## Table of density and volume per atom for crystals of space group P6/mmm

The following table gives the density and volume per atom of 8 crystals of space group P6/mmm. The values are results of PBE calculations carried out in VASP 6.6.1. Mean atomic masses were obtained from the formulae rather than computed.

| crystal | density (g/cm³) | volume per atom (Å³) | mean atomic mass (u) |
|---|---|---|---|
| CuSn4 | 5.0 | 36.02 | 107.68 |
| AuW2N3 | 11.7 | 14.32 | 101.11 |
| InSe | 5.7 | 28.15 | 96.90 |
| TiSn2 | 7.1 | 22.39 | 95.10 |
| LaAl2Cl | 3.5 | 27.05 | 57.08 |
| MgZr2O2 | 4.0 | 19.58 | 47.75 |
| Be4Br3F2 | 2.0 | 28.37 | 34.86 |
| NaB5 | 2.7 | 7.89 | 12.84 |

The density and the mean atomic mass broadly go together: crystals whose density is higher mostly have a higher mean atomic mass. An exception is TiSn2: its density is higher than that of CuSn4 (7.1 g/cm³ against 5.0 g/cm³), yet its mean atomic mass is lower (95.10 u against 107.68 u). Density is mean atomic mass over volume per atom, so the larger volume per atom of CuSn4 (36.02 Å³ against 22.39 Å³ for TiSn2) accounts for its lower density, even though its atoms are heavier. Of the crystals in the table, AuW2N3 has the highest density, at 11.7 g/cm³, and Be4Br3F2 the lowest, at 2.0 g/cm³.